Calculated longitudinal speed of sound, maximum zone-centre phonon frequency without LO shift and elastic constant C11 of crystals that contain oxygen

This table holds the longitudinal speed of sound, maximum zone-centre phonon frequency without LO shift and elastic constant C11 of 14 crystals that contain oxygen. All values were computed in the unnamed plane-wave code at the r2SCAN+rVV10 level.

| crystal | structure | longitudinal speed of sound (km/s) | max. phonon at Γ, no LO shift (cm⁻¹) | C11 (GPa) |
|---|---|---|---|---|
| BaPbO2 | R-3m | 3.13 | 512 | 51 |
| PbSb2O6 | R3 | 3.98 | 724 | 90 |
| AgAu3O2 | R-3m | 2.86 | 576 | 99 |
| Cu3AgO2 | R-3m | 3.95 | 643 | 108 |
| Pb3BPO3 | P6_3/mmc | 3.35 | 1198 | 143 |
| ZrTiPb2O6 | P4mm | 4.92 | 806 | 263 |
| Be3HgO4 | I-42m | 6.54 | 706 | 280 |
| AlGaCu2O4 | P-3m1 | 7.04 | 801 | 292 |
| MgBe3O4 | I-42m | 10.54 | 818 | 301 |
| CaBe3O4 | I-42m | 8.83 | 751 | 309 |
| Be3CoO4 | I-42m | 9.39 | 783 | 310 |
| MgZnSn2O6 | R3 | 6.51 | 642 | 315 |
| MgTiO3 | R3c | 8.79 | 800 | 340 |
| Lu2Hf2O7 | Fd-3m | 5.79 | 817 | 349 |

The longitudinal speed of sound ranges from 2.86 km/s for AgAu3O2 up to 10.54 km/s for MgBe3O4. On the whole, the elastic constant C11 rises with the longitudinal speed of sound: where the longitudinal speed of sound is higher, the elastic constant C11 tends to be higher too. MgBe3O4 and Lu2Hf2O7 go the other way. Although the longitudinal speed of sound of MgBe3O4 is higher (10.54 km/s versus 5.79 km/s), its elastic constant C11 of 301 GPa is lower than the 349 GPa found for Lu2Hf2O7. Averaged over the 4 crystals that contain beryllium, the longitudinal speed of sound is 8.82 km/s. Over the rest it is 5.03 km/s.